**Volume per atom and formation energy of crystals that contain gold**

Using GPAW with LDA, we obtained the volume per atom and formation energy of 14 crystals that contain gold, listed in the table below. The mean atomic mass listed here is derived from the formula rather than calculated.

```
crystal,structure,volume per atom (Å³),formation energy (eV/atom),mean atomic mass (u)
AuBi3,P4/mmm,29.24,0.150,206.0
NbAu7,Im-3m,16.94,0.167,184.0
Au5Pd,R32,16.43,-0.031,181.9
Au2Sn,I4/mcm,20.42,-0.103,170.9
ScAu4,I4/m,16.94,-0.625,166.6
Nb3Au5,Im-3m,17.18,0.134,157.9
CuAu2,I4/mcm,15.18,0.043,152.5
Ag3Au,Cu3Au type,16.19,-0.052,130.1
AgAuPd2,Heusler,15.35,-0.024,129.4
TaAu3S4,P-43m,24.64,-0.405,112.5
Al3Ga3Au2Ir2,Pm,16.10,-0.514,106.8
AuO2,rutile,11.74,-0.052,76.3
Mg2Cu3Au,R-3m,14.58,-0.252,72.7
AuSi4,Ccce,15.82,0.179,61.9
```

Crystals with a higher mean atomic mass mostly have a larger volume per atom as well. An exception appears between Au5Pd (mean atomic mass 181.9 u, volume per atom 16.43 Å³) and TaAu3S4 (mean atomic mass 112.5 u, volume per atom 24.64 Å³). The mean atomic mass is higher for Au5Pd, but its volume per atom is smaller. AuBi3 reaches the largest volume per atom in the table (29.24 Å³), while AuO2 has the smallest (11.74 Å³).